Ionisation energy and electron affinity of films that contain antimony

Calculations with PBEsol, run in SIESTA 5.4.2, provide the ionisation energy and electron affinity of the 13 films that contain antimony listed below. Before the calculations, the structures were relaxed with r2SCAN.

```
crystal	crystal structure	film	ionisation energy (eV)	electron affinity (eV)
NaSb(001)	P2_1/c	5.5 Å	3.35	2.108
Ga2InSb3(010)	Imm2	13.5 Å	4.42	3.835
Al2Ga3SbAs3N3(10-10)	P31m	10.3 Å	4.52	3.959
ZnSb(001)	Pbca	8.1 Å	4.64	3.985
AlIn2SbP2(11-20)	P-3m1	3.8 Å	4.64	4.589
Al2Ga3Sb5(100)	Imm2	6.5 Å	4.67	4.590
Ga4BSb2As3(11-20)	R3m	8.0 Å	4.74	4.118
AlBSbN(11-20)	P3m1	3.4 Å	4.78	3.071
Al4Sb3As(11-20)	R3m	10.7 Å	4.82	4.253
Al2SbP(11-20)	P3m1	10.2 Å	4.82	3.831
Ga2In3Sb2As3(11-20)	R3m	4.3 Å	5.01	3.569
CuSbS2(100)	Pnma	15.0 Å	5.05	4.823
AlInSbP(11-20)	R3m	4.3 Å	5.26	3.545
```

The extremes of the electron affinity in this set are CuSbS2(100), at 4.823 eV, and NaSb(001), at 2.108 eV, the former being the largest and the latter the smallest. In these data the electron affinity shows no consistent dependence on the ionisation energy. A similar ionisation energy does not imply a similar electron affinity: AlBSbN(11-20) and Al4Sb3As(11-20) have ionisation energies of 4.78 eV and 4.82 eV but electron affinities of 3.071 eV and 4.253 eV.